# Calculated degree of spin polarisation near the Fermi level and maximum atomic spin moment for crystals that contain vanadium

What follows is a table of degree of spin polarisation near the Fermi level and maximum atomic spin moment for 7 crystals that contain vanadium, all of it calculated with revPBE in GPAW. The geometries were relaxed beforehand, using PBE+D3(BJ).

| crystal | structure | degree of spin polarisation (%) | max. spin moment of an atom (μB) |
|---|---|---|---|
| VCl3 | R-3 | 100.0 | 1.82 |
| VSn2Se3S3 | P3m1 | 80.0 | 1.31 |
| VPtTe4 | P2/m | 49.3 | 1.60 |
| VReSe2S2 | P-6m2 | 19.1 | 0.58 |
| VReSe4 | P-6m2 | 15.4 | 0.34 |
| VReSeS3 | P3m1 | 5.2 | 0.53 |
| VWSe2S2 | P-6m2 | 4.7 | 0.68 |

Crystals with a higher degree of spin polarisation near the Fermi level mostly turn out to have a larger maximum atomic spin moment as well. The tendency does not hold for VReSe4 compared with VWSe2S2. Although the degree of spin polarisation near the Fermi level of VReSe4 is higher (15.4 % against 4.7 %), its maximum atomic spin moment, 0.34 μB, is smaller than the 0.68 μB of VWSe2S2.